# Computed Poisson's ratio, density, bulk modulus and longitudinal speed of sound for crystals that contain magnesium

Using UPET 0.3.1, the Poisson's ratio, density, bulk modulus and longitudinal speed of sound were calculated at the PET-OMat-S level for 18 crystals that contain magnesium, and the values are summarised in the following table.

| crystal | structure | Poisson's ratio | density (g/cm³) | bulk modulus (GPa) | longitudinal speed of sound (km/s) |
|---|---|---|---|---|---|
| MgPb3 | P-6m2 | 0.443 | 8.969 | 40 | 2.3 |
| Y2MgS4 | P-6m2 | 0.421 | 2.767 | 52 | 4.8 |
| Mg2HgTe3 | Imm2 | 0.353 | 4.958 | 35 | 3.2 |
| MgHgTeSe | R3m | 0.335 | 5.612 | 38 | 3.2 |
| MgAg2SiTe4 | I-4 | 0.334 | 5.052 | 39 | 3.4 |
| Mg3Zn2CdS6 | P3m1 | 0.331 | 3.111 | 58 | 5.3 |
| Mg4BeCdTe6 | Cm | 0.327 | 4.182 | 37 | 3.7 |
| MgMnZnN3 | Cc | 0.326 | 4.393 | 136 | 6.9 |
| Mg3Zn2CdTe6 | P3m1 | 0.326 | 4.511 | 37 | 3.5 |
| MgZnCd2Te3S | P1 | 0.323 | 4.856 | 40 | 3.6 |
| Mg2Zn2Te3S | Pmm2 | 0.314 | 4.232 | 41 | 3.9 |
| MgSn3S4 | Pm-3m | 0.294 | 4.479 | 60 | 4.7 |
| CaMgFe4O8 | R3m | 0.293 | 4.181 | 142 | 7.5 |
| MgSiAsP | I2_12_12_1 | 0.292 | 2.911 | 64 | 6.0 |
| MgZn3Se4 | Pm-3m | 0.282 | 5.622 | 72 | 4.7 |
| Mg2SnO4 | spinel | 0.264 | 4.713 | 143 | 7.3 |
| BaCaMg4Bi4 | P2/m | 0.248 | 5.577 | 32 | 3.2 |
| Mg6SiSn2 | Immm | 0.225 | 3.083 | 45 | 5.2 |

The density broadly decreases as the longitudinal speed of sound increases across the table. Mg2SnO4 and Y2MgS4 depart from this pattern: with 7.3 km/s against 4.8 km/s, Mg2SnO4 has the higher longitudinal speed of sound, yet its density of 4.713 g/cm³ is higher than the 2.767 g/cm³ found for Y2MgS4. MgZn3Se4 also departs from the trend when compared with Mg3Zn2CdTe6, as it combines a higher longitudinal speed of sound (4.7 km/s versus 3.5 km/s) with a higher density (5.622 g/cm³ versus 4.511 g/cm³). At 8.969 g/cm³, the density of MgPb3 is the highest in the set. The lowest value, 2.767 g/cm³, belongs to Y2MgS4.